Calculated gap between filled and empty levels and maximum atomic spin moment of 9 point defects in crystals that contain nitrogen (PBE, SIESTA). Geometries come from a prior relaxation with r2SCAN.

```
crystal,crystal structure,defect,gap between filled and empty levels (eV),max. spin moment of an atom (μB)
Si3N4,I-43d,"Ga-doped, cell of 28 atoms",0.00,0.10
Hf3N4,I-43d,"N interstitial, cell of 29 atoms",0.00,0.25
Si2GeN4,P1,"N vacancy (site 8 of 16), cell of 27 atoms",0.52,0.30
Si5Ge7N16,P1,"N interstitial, cell of 29 atoms",0.67,0.38
Hf2N2O,I4/mmm,"N interstitial, cell of 26 atoms",0.75,0.58
InN,zinc blende,"In vacancy, cell of 31 atoms",0.00,0.59
Sr2BrN,R-3m,"C-doped, cell of 28 atoms",0.34,0.60
Li4HN,I4_1/a,"C-doped, cell of 24 atoms",0.00,0.61
CsCSN,Pnma,12.5% Sb,0.16,0.71
```

These entries show no clear dependence of the gap between filled and empty levels on the maximum atomic spin moment.